Summary of refractive index, formation energy and effective hole mass for crystals that contain zirconium

Below are 16 crystals that contain zirconium. Their refractive index, formation energy and effective hole mass were calculated using PBEsol as implemented in VASP.

| crystal | structure | long-wavelength refractive index | formation energy (eV/atom) | hole mass (mₑ) |
|---|---|---|---|---|
| ZrTiPb2O6 | I4mm | 2.622 | −2.486 | 0.5 |
| ZrSO | P2_13 | 2.809 | −2.620 | 0.6 |
| ZrSi4C5 | I-4 | 3.222 | −0.113 | 1.3 |
| ZrHfSi2O8 | I-4 | 2.112 | −3.238 | 1.4 |
| ZrSiO4 | I4_1/a | 2.143 | −3.209 | 1.5 |
| ZrHfTiSiO8 | Imm2 | 2.322 | −3.181 | 1.8 |
| ZrHf2SnO8 | Pmmm | 2.175 | −3.129 | 1.8 |
| ZrTiSi2N4O2 | P1 | 2.193 | −1.833 | 1.8 |
| Zr2SiGeO8 | Pm | 2.184 | −2.780 | 1.9 |
| ZrGeO4 | P-42_1m | 2.232 | −2.553 | 1.9 |
| ZrHfO4 | P2_1/c | 2.222 | −3.562 | 1.9 |
| ZrHf2TiO8 | Cmmm | 2.350 | −3.458 | 2.1 |
| ZrSiO4 | I4_1/amd | 2.046 | −3.263 | 2.3 |
| ZrHfSi2O8 | I-4m2 | 2.019 | −3.291 | 2.4 |
| ZrSiGeSnO8 | I-4m2 | 2.067 | −2.436 | 2.4 |
| Zr2SiGeO8 | I-4m2 | 2.083 | −2.957 | 2.7 |

The effective hole mass ranges from 0.5 mₑ for ZrTiPb2O6 to 2.7 mₑ for Zr2SiGeO8 (I-4m2). In most cases a crystal with a higher refractive index has a smaller effective hole mass. The tendency does not hold for ZrHf2TiO8 against ZrHfSi2O8 (I-4): the refractive index is higher for ZrHf2TiO8 (2.350 against 2.112), whereas its effective hole mass is larger (2.1 mₑ against 1.4 mₑ). A second case of this kind involves ZrGeO4 and ZrSiO4 (I4_1/a): with a refractive index of 2.232 against 2.143, ZrGeO4 has the higher refractive index of the two, but an effective hole mass of 1.9 mₑ, which is larger than the 1.5 mₑ found for ZrSiO4 (I4_1/a). Of the crystals listed, 4 contain germanium. Their mean effective hole mass is 2.2 mₑ, compared with 1.6 mₑ for the rest.